Computed maximum lasting d-shell moment and maximum instantaneous d-shell moment across crystals of 5 elements

For 6 crystals of 5 elements, we calculated the maximum lasting d-shell moment and maximum instantaneous d-shell moment using PBEsol+DMFT as implemented in w2dynamics 1.1.5 on the bands of Quantum ESPRESSO 7.5, and the results are collected here. All structures had been relaxed with HSE06 before these calculations. The DMFT results are for the paramagnetic state at 600 K. The mean atomic mass is set by the formula, not by the calculations.

```
crystal,structure,max. lasting moment of a d shell (μB),max. instantaneous moment of a d shell (μB),mean atomic mass (u)
BaCaAlRuO6,F-43m,2.27,2.60,40.1
BaCaInRuO6,F-43m,2.36,2.67,48.9
MgMnCu4Si2S8,Pm,4.79,4.81,40.4
MnCuAgSiTe4,I-4,4.83,4.85,95.6
BaCaGaRuO6,F-43m,2.31,2.63,44.4
BaCaRuBO6,F-43m,2.21,2.56,38.5
```

Ranked by the maximum instantaneous d-shell moment or by the maximum lasting d-shell moment, the crystals appear in the same sequence. In this set, the maximum lasting d-shell moment spans 2.21 μB (BaCaRuBO6) to 4.83 μB (MnCuAgSiTe4).